Crystals of four elements and their density of states near the Fermi level and formation energy

We used VASP with PBE to calculate the density of states near the Fermi level and formation energy of 11 crystals of four elements. The table shows the values.

| crystal | DOS within 0.2 eV of the Fermi level (states/eV per atom) | formation energy (eV/atom) |
|---|---|---|
| In2CdSnO6 (P-6m2) | 0.101 | -1.2889 |
| HfNbVSi6 (P2) | 0.277 | -0.4833 |
| SrZrCu4Si4 (P4mm) | 0.294 | -0.3350 |
| HfPtP2Cl2 (P2/m) | 0.297 | -0.4538 |
| In2Cu3PdSn2 (Pm) | 0.329 | -0.0314 |
| HfTi2CN2 (P-3m1) | 0.335 | -1.4866 |
| KNb2BiO6 (Pmm2) | 0.364 | -2.1402 |
| Ti4ZnPbC2 (P-6m2) | 0.489 | -0.5891 |
| Ti4ZnSiC2 (P-6m2) | 0.496 | -0.7114 |
| Cd2BiAsTe6 (P31m) | 0.576 | -0.0672 |
| TiAlRhIr (P4mm) | 0.801 | -0.9084 |

No clear relation between the formation energy and the density of states near the Fermi level is apparent in these data. At -0.0314 eV/atom, the formation energy of In2Cu3PdSn2 is the highest in the set. The formation energy of KNb2BiO6 is the lowest, at -2.1402 eV/atom.